I have now computed Young's modulus, bulk modulus and density for 11 crystals of space group Fmm2 with SevenNet-l3i5, running SevenNet 0.13.0, and the results are collected in the following table. Whether all of these crystals can actually be made is not shown by calculations like these, and some of them exist only on paper.

\begin{tabular}{lrrr}
\hline
crystal & Young's modulus (GPa) & bulk modulus (GPa) & density (g/cm³) \\
\hline
Fe2Pd3Pt3 & 133.26 & 217 & 14.4 \\
W3SiGe5 & 218.52 & 176 & 11.5 \\
W3Si2Ge4 & 239.71 & 196 & 11.2 \\
W3Si4Ge2 & 251.25 & 221 & 10.5 \\
Fe2Sn3Pb & 51.53 & 74 & 9.3 \\
Al12Ni2Rh6IrRu3 & 168.26 & 201 & 8.1 \\
V4Co2Ni2SiGe3 & 100.49 & 211 & 6.7 \\
V4Co2Ni2Si3Ge & 122.14 & 224 & 6.0 \\
Ga3InSb2P2 & 71.87 & 54 & 4.9 \\
Al2Ga2As3P & 83.00 & 68 & 4.1 \\
Li2ZnGeSe2S2 & 42.42 & 38 & 3.5 \\
\hline
\end{tabular}

Among these results, Li2ZnGeSe2S2 has the lowest density (3.5 g/cm³) and Fe2Pd3Pt3 the highest density (14.4 g/cm³). Broadly, a crystal with a higher density also has a higher Young's modulus in these results.

The trend does not hold for Fe2Pd3Pt3 and W3Si4Ge2. Although the density of Fe2Pd3Pt3 is higher (14.4 g/cm³ compared with 10.5 g/cm³), its Young's modulus of 133.26 GPa is lower than the 251.25 GPa of W3Si4Ge2. The 3 crystals that contain tungsten have a mean density of 11.1 g/cm³, while the others average 7.1 g/cm³.